Worked example with crystals of space group P4/nmm and their density of states near the Fermi level, density and mean nearest-neighbour distance

We calculated the density of states near the Fermi level, density and mean nearest-neighbour distance for 15 crystals of space group P4/nmm and collected the results in the table below. The method was rev-vdW-DF2, and the program was CP2K. We did not calculate the mean atomic mass. It came straight from the formula of each crystal.

```
crystal   DOS within 0.2 eV of the Fermi level (states/eV per atom)  density (g/cm³)  mean atomic mass (u)  mean nearest-neighbour distance (Å)
TaAg                                                           0.81            13.41                 144.4                                2.802
TiAu                                                           0.52            12.10                 122.4                                2.722
PdWGe                                                          0.63            12.25                 121.0                                2.629
TaSiSb                                                         0.25             9.81                 110.3                                2.719
NaSrInHg                                                       0.62             6.02                 106.5                                3.349
TaMoN                                                          0.26            13.10                  97.0                                2.185
NbGeSb                                                         0.30             8.02                  95.8                                2.790
TaSiAs                                                         0.26             9.63                  94.7                                2.620
PdMoGe                                                         0.64             9.36                  91.7                                2.618
SrCu2Sb2                                                       0.32             6.52                  91.6                                2.813
SiSnTe                                                         0.44             5.73                  91.5                                2.953
ZrSiTe                                                         0.21             6.10                  82.3                                2.798
TiAg                                                           0.60             7.62                  77.9                                2.786
TiPdGe                                                         0.82             7.72                  75.6                                2.621
TiCu                                                           0.60             6.48                  55.7                                2.597
```

The highest density of states near the Fermi level in the table belonged to TiPdGe, with 0.82 states/eV per atom, and the lowest to ZrSiTe, with 0.21 states/eV per atom. We looked for a trend between the density of states near the Fermi level and the density and did not find one in this table. With a density of states near the Fermi level of 0.81 states/eV per atom, TaAg was almost level with TiPdGe at 0.82 states/eV per atom. The density, however, was 13.41 g/cm³ for TaAg and 7.72 g/cm³ for TiPdGe. It was also useful to average by group. For the 4 crystals that contain silicon, the mean density of states near the Fermi level came to 0.29 states/eV per atom, compared with 0.56 states/eV per atom for the remaining crystals.